Point defects in crystals that contain oxygen compared by change in volume per atom and gap between filled and empty levels

Below are 10 point defects in crystals that contain oxygen with their change in volume per atom and gap between filled and empty levels, all computed at the rVV10 level using the unnamed code.

```
crystal,crystal structure,defect,change in volume (%),gap between filled and empty levels (eV)
HgO,Pnma,25% Bi,-2.53,0.0
MgZn2Hg3O6,P3m1,"Ga-doped, cell of 36 atoms",-0.10,0.0
CoH2O2,C2/m,"Fe-doped, cell of 50 atoms",0.25,0.1
WMoO6,Pm,"F-doped, +3% biaxial strain in the (001) plane, cell of 32 atoms",0.46,0.0
VClO,Pmmn,"12.5% Se, +1.5% biaxial strain in the (001) plane",0.75,0.0
Bi2S2O,Cmme,"As-doped, cell of 30 atoms",0.81,0.0
ZrHfO4,P-4m2,12.5% Y,0.99,0.0
NiO2,CdI2 type,"Pd-doped, cell of 54 atoms",1.01,0.7
MoO3,P2_1/m,25% Bi,3.17,0.3
SrBi2O4,C2/m,"S-doped, cell of 28 atoms",7.68,2.3
```

In this set, the change in volume per atom is largest for S-doped SrBi2O4 (7.68 %) and smallest for HgO with 25% Bi (−2.53 %). Looking across the table, change in volume per atom and gap between filled and empty levels mostly move together, a larger change in volume per atom usually meaning a larger gap between filled and empty levels. Despite a change in volume per atom of 0.99 %, larger than the 0.25 % of Fe-doped CoH2O2, ZrHfO4 with 12.5% Y has a gap between filled and empty levels of 0.0 eV, which is smaller than the 0.1 eV of Fe-doped CoH2O2.